Table: lattice parameter a and net spin moment per atom of crystals of space group I-43m that contain oxygen

Here are lattice parameter a and net spin moment per atom for 15 crystals of space group I-43m that contain oxygen. None of these are measured. They were calculated with PBE+U in VASP 6.6.1. Unlike the other columns, the mean atomic mass is not computed. The formula gives it.

```
crystal       a (Å)  mean atomic mass (u)  net moment per atom (μB)
Co4B6O13      7.538                    22                      0.00
K3CrO3       10.801                    31                      0.00
CrTl3O3      11.496                   102                      0.00
Sc4Ni3O6F6    8.100                    30                      0.10
Fe3Bi4O6F6    8.501                    64                      0.21
Mn3P4O6F6     8.333                    26                      0.26
Mn3Sb4O6F6    8.550                    45                      0.26
Ba4NbV6O16   10.313                    45                      0.41
Ba4V7O16     10.292                    43                      0.41
Sr4TiCr6O16  10.070                    36                      0.59
Fe3Sb4O6F6    8.410                    46                      0.63
Cr4Cd3O6F6    8.857                    40                      0.63
Mg3Cr4O6F6    8.098                    26                      0.63
Ca4Cr6O13     9.183                    30                      0.78
Cr4Co3O6F6    8.175                    31                      1.10
```

Sc4Ni3O6F6 and Cr4Co3O6F6 have nearly the same lattice parameter a: 8.100 Å and 8.175 Å. Their net spin moment per atom differs clearly: 0.10 μB against 1.10 μB. Lattice parameter a does not tell us much about net spin moment per atom here. There is no clear pattern.